**Calculated mean nearest-neighbour distance and surface energy of films with (010) faces that contain sulfur**

For 11 films with (010) faces that contain sulfur, the mean nearest-neighbour distance and surface energy were calculated with PET-OMat-S using UPET 0.3.1, and the results are collected in the following table.

| crystal | crystal structure | film | mean nearest-neighbour distance (Å) | surface energy (J/m²) |
|---|---|---|---|---|
| FeAsS(010) | P2_1/c | 14.0 Å | 2.22 | 1.038 |
| Sc2S3(010) | C2/m | 16.4 Å | 2.52 | 0.456 |
| PbSnS2(010) | Amm2 | 6.2 Å | 2.57 | 0.405 |
| Cu2SnS3(010) | Cc | 5.7 Å | 2.30 | 0.403 |
| SnS(010) | Pnma | 10.1 Å | 2.57 | 0.374 |
| Ga2S3(010) | Cc | 6.6 Å | 2.26 | 0.341 |
| Pb5TeS4(010) | C2/m | 8.6 Å | 2.79 | 0.217 |
| Ge2TeS(010) | Cm | 8.1 Å | 2.50 | 0.211 |
| AgBiS(010) | Pnma | 4.4 Å | 2.46 | 0.206 |
| BaTiAg2S4(010) | I222 | 10.5 Å | 2.45 | 0.173 |
| TaTlS3(010) | Pnma | 3.5 Å | 2.41 | 0.135 |

The two ends of the range in surface energy are marked by FeAsS(010), with 1.038 J/m², and by TaTlS3(010), with 0.135 J/m². The mean nearest-neighbour distance and the surface energy do not appear to be related in any consistent way for these crystals.